### Point defects in crystals that contain titanium and their defect formation energy and maximum shift of a host atom

In this section I turn to 8 point defects in crystals that contain titanium. Their defect formation energy and maximum shift of a host atom, as listed below, come from calculations with SevenNet-0 that I carried out in SevenNet 0.13.0.

```
crystal     crystal structure                                       defect  defect formation energy (eV)  max. shift of a host atom (Å)
TiGa                   P4/mmm          Ti-on-Ga antisite, cell of 32 atoms                          2.06                            0.1
Hf3Ti2Ga3            P6_3/mcm          Ga-on-Hf antisite, cell of 32 atoms                          0.43                            0.1
Ba2TiPbO6                P4mm                 Ba vacancy, cell of 29 atoms                          7.88                            0.2
ZrHfTi2Si8                 Pm   Si vacancy (site 8 of 8), cell of 23 atoms                          1.35                            0.2
Ti6Si2B                 P-62m  Ti vacancy (11-fold site), cell of 26 atoms                          2.66                            0.3
Ti2O3                    R-3c             H interstitial, cell of 41 atoms                          1.14                            0.3
Sc2TiSiO7                  Cm                 Sc vacancy, cell of 32 atoms                         13.21                            0.6
BaTi2As2O              P4/mmm            Ti interstitial, cell of 25 atoms                          1.05                            0.8
```

Between defect formation energy and maximum shift of a host atom the table shows no evident connection. The defect energies here assume that any atom added or removed is exchanged with its pure element. The defects themselves are neutral.